# Crystals that contain selenium and their calculated minimum direct gaps

The minimum direct gaps given below for 7 crystals that contain selenium come from calculations with r2SCAN in GPAW. The geometries used here come from earlier relaxations with r2SCAN+D3(BJ). Unlike the other columns, the mean atomic mass comes straight from the chemical formula and was not calculated.

```
crystal      structure  minimum direct gap (eV)  mean atomic mass (u)
GaIn3Te2Se2       P3m1                      0.4                 103.4
Ga3In5Se8         P3m1                      0.8                  88.4
SnSeS               Pm                      1.0                  76.6
Mo2TeSe2S           Pm                      1.1                  84.9
Sn2Se3S             Pc                      1.2                  84.4
WMoSe3S             Pm                      1.4                  91.5
SnSe2        CdI2 type                      1.5                  92.2
```

Across this set, knowing the minimum direct gap of a crystal says little about its mean atomic mass. Across the table, the minimum direct gap ranges from 0.4 eV for GaIn3Te2Se2 to 1.5 eV for SnSe2.